For 17 crystals that contain nitrogen, the Poisson's ratio, formation energy and elastic constant C44 are given in the following table. The values were obtained from calculations with PET-MAD-S 1.6 in UPET.

```
crystal    structure  Poisson's ratio  formation energy (eV/atom)  C44 (GPa)
Ti4CN2        I4/mmm           0.2213                      -1.558     136.94
Ti3NbN4       P4/mmm           0.2910                      -1.774      83.50
B3P2N           P3m1           0.2090                      -0.321     162.12
TiTaN2         P-6m2           0.2034                      -1.641     180.12
Hf3N4          I-43d           0.3741                      -1.695      56.66
InN         wurtzite           0.3268                      -0.127      48.53
Hf6CN5         P-3m1           0.2422                      -1.803     179.62
TiNb5N6          R32           0.1844                      -1.446     180.62
Zr2TiNbN4      P-6m2           0.2027                      -1.775     151.52
B4PN3          P-43m           0.1381                      -0.606     288.78
TiSi5N8          I-4           0.3024                      -1.220     157.87
AlGa4N5          R3m           0.2517                      -0.865      98.71
AlN        rock salt           0.1602                      -1.490     288.27
Hf4NbN5       I4/mmm           0.3022                      -1.768      54.73
Sn3N4          I-43d           0.2976                       0.210      77.03
TiTa2CN2       P-6m2           0.2311                      -1.160     120.74
Hf3Si3N8        R-3m           0.2406                      -1.268     143.72
```

In general, the Poisson's ratio tends to be lower where the elastic constant C44 is higher. This is a tendency, not a strict rule. An exception to this tendency is formed by TiSi5N8 and AlGa4N5. The elastic constant C44 of TiSi5N8 is higher (157.87 GPa against 98.71 GPa), yet its Poisson's ratio (0.3024) is higher than that of AlGa4N5 (0.2517). A second case of this kind is given by Hf6CN5 and Ti4CN2. The elastic constant C44 is 179.62 GPa for Hf6CN5 and 136.94 GPa for Ti4CN2, so it is higher for Hf6CN5. The Poisson's ratio, however, is 0.2422 for Hf6CN5 and 0.2213 for Ti4CN2, which means that it is higher for Hf6CN5. Of all crystals in the table, Hf3N4 has the highest Poisson's ratio, 0.3741, while B4PN3 has the lowest Poisson's ratio, 0.1381. The table can be split into the 4 crystals that contain hafnium and the rest. The mean Poisson's ratio is 0.2898 for the first group and 0.2323 for the second.